## Computed density of states near the Fermi level and Fermi velocity for a set of crystals that contain niobium

For 8 crystals that contain niobium, the density of states near the Fermi level and Fermi velocity are given in the following table. The values were obtained from calculations with PBEsol in SIESTA. The structures were not relaxed in these calculations. They had already been relaxed with r2SCAN. No calculation is needed for the mean atomic mass, since it follows from the formula of each crystal.

| crystal | structure | DOS within 0.2 eV of the Fermi level (states/eV per atom) | mean Fermi velocity (×10⁵ m/s) | mean atomic mass (u) |
|---|---|---|---|---|
| NbAlRhRu | P4mm | 0.65 | 4.0 | 81 |
| NbAlRhMo | P4mm | 0.83 | 2.8 | 80 |
| ZrNbZn2 | Amm2 | 1.11 | 2.9 | 79 |
| HfNbCN | R3m | 0.33 | 6.7 | 74 |
| NbMoSi2 | R-3m | 0.89 | 3.9 | 61 |
| NbMoSiC | R3m | 0.87 | 3.5 | 57 |
| TiNbN2 | P4/mmm | 0.47 | 7.6 | 42 |
| NbB2 | P6/mmm | 0.34 | 8.2 | 38 |

It can be seen that Fermi velocity and density of states near the Fermi level mostly run in opposite directions: the crystals with a higher Fermi velocity usually have a lower density of states near the Fermi level. The trend does not hold everywhere. Compared with NbAlRhMo, NbMoSi2 has a higher Fermi velocity (3.9 ×10⁵ m/s against 2.8 ×10⁵ m/s), but its density of states near the Fermi level is higher (0.89 states/eV per atom against 0.83 states/eV per atom).